For 6 crystals that contain strontium, we calculated the band gaps with PBE, running CP2K. Here is what came out. The crystal structures were relaxed beforehand with PBEsol. The mean atomic mass is given by the formula of each crystal and is not an output of the calculations.

| crystal | mean atomic mass (u) | band gap (eV) |
|---|---|---|
| BaSrMn2O5 (Pmmm) | 46 | 0.000 |
| Sr2CaWO6 (Fm-3m) | 50 | 2.892 |
| Sr2InSbS6 (Pmm2) | 60 | 0.000 |
| Sr4SeS3 (Pm-3m) | 66 | 2.296 |
| Sr2SeS (P4/mmm) | 72 | 2.204 |
| SrCuSb (P6_3/mmc) | 91 | 0.000 |

The band gap and the mean atomic mass don't seem to be connected in any clear way here.

Band gaps from PBE usually fall short of the measured values. Calculations of this kind don't show whether all of these crystals can be made, and some of them exist only on paper.